The table below lists the density, Poisson's ratio, Young's modulus and lattice parameter c of 6 crystals of space group R3 that contain oxygen, calculated with r2SCAN+rVV10 in the unnamed plane-wave code.

```
crystal    density (g/cm³)  Poisson's ratio  Young's modulus (GPa)   c (Å)
PbSb2O6                7.0            0.230                     95  14.276
YSc2AlO6               4.4            0.308                    220  14.105
MgZnSn2O6              6.2            0.315                    188  14.033
MgHf2ZnO6              7.9            0.324                    181  14.027
MgZnGe2O6              5.7            0.298                    237  13.762
YScAl2O6               4.5            0.290                    246  13.516
```

There is a general tendency for the density to be lower in crystals whose Young's modulus is higher. The tendency does not hold for MgHf2ZnO6 and PbSb2O6. Although the Young's modulus of MgHf2ZnO6 is higher (181 GPa, compared with 95 GPa), its density of 7.9 g/cm³ is higher than the 7.0 g/cm³ of PbSb2O6. The highest Young's modulus in the table belongs to YScAl2O6, at 246 GPa. The lowest belongs to PbSb2O6, at 95 GPa.